Calculated mean nearest-neighbour distance and density across crystals of space group C2 that contain selenium

This table covers 8 crystals of space group C2 that contain selenium. Its columns show the mean nearest-neighbour distance and density. Each value is the result of a calculation with r2SCAN, done in VASP.

| crystal | mean nearest-neighbour distance (Å) | density (g/cm³) |
|---|---|---|
| Zr3HfSe2S6 | 2.53 | 4.51 |
| HfSnTe2Se2 | 2.60 | 5.34 |
| ZnIn4CdSe8 | 2.56 | 5.30 |
| CdAg2SnTe2Se2 | 2.67 | 5.77 |
| ZnAl4CdSe8 | 2.42 | 4.34 |
| ZrGeSn2Se4S4 | 2.38 | 3.90 |
| ZnGa4CdSe8 | 2.44 | 5.14 |
| ZnCu2SnSeS3 | 2.33 | 4.90 |

The mean nearest-neighbour distance ranges from 2.33 Å for ZnCu2SnSeS3 up to 2.67 Å for CdAg2SnTe2Se2. Crystals with a larger mean nearest-neighbour distance mostly have a higher density as well. The rule is not strict, though. ZnAl4CdSe8 and ZnCu2SnSeS3 go against the trend. The mean nearest-neighbour distance is 2.42 Å for ZnAl4CdSe8 and 2.33 Å for ZnCu2SnSeS3. But the density is 4.34 g/cm³ for ZnAl4CdSe8 and 4.90 g/cm³ for ZnCu2SnSeS3, so it is lower for ZnAl4CdSe8. The mean nearest-neighbour distance climbs steadily in the series ZnAl4CdSe8 2.42 Å, ZnGa4CdSe8 2.44 Å, ZnIn4CdSe8 2.56 Å. Each step replaces one element with the next one down the same group.